### Crystals with the fluorite structure that contain fluorine: minimum direct gap and volume per atom

For 9 crystals with the fluorite structure that contain fluorine, I calculated minimum direct gap and volume per atom with r2SCAN in VASP, and the table collects them. Mean atomic mass in the table comes from the formula, not from the calculations.

```
crystal  mean atomic mass (u)  minimum direct gap (eV)  volume per atom (Å³)
BeF2                     15.7                    8.583                 7.689
CaF2                     26.0                    8.240                13.500
MgF2                     20.8                    8.074                 9.827
SrF2                     41.9                    7.672                16.231
BaF2                     58.4                    7.356                20.105
PbF2                     81.7                    5.075                17.285
ZnF2                     34.5                    4.922                10.376
CdF2                     50.1                    4.234                13.148
HgF2                     79.5                    1.436                14.341
```

In general, a larger minimum direct gap goes with a lower mean atomic mass in this table. Compare BaF2 with ZnF2: BaF2 has the larger minimum direct gap, 7.356 eV against 4.922 eV, while its mean atomic mass of 58.4 u is higher than the 34.5 u of ZnF2. With only one element changing down its group, BeF2 8.583 eV, MgF2 8.074 eV, CaF2 8.240 eV, SrF2 7.672 eV, BaF2 7.356 eV, the minimum direct gap shows no single direction. The largest minimum direct gap in the table belongs to BeF2 at 8.583 eV, and the smallest to HgF2 at 1.436 eV.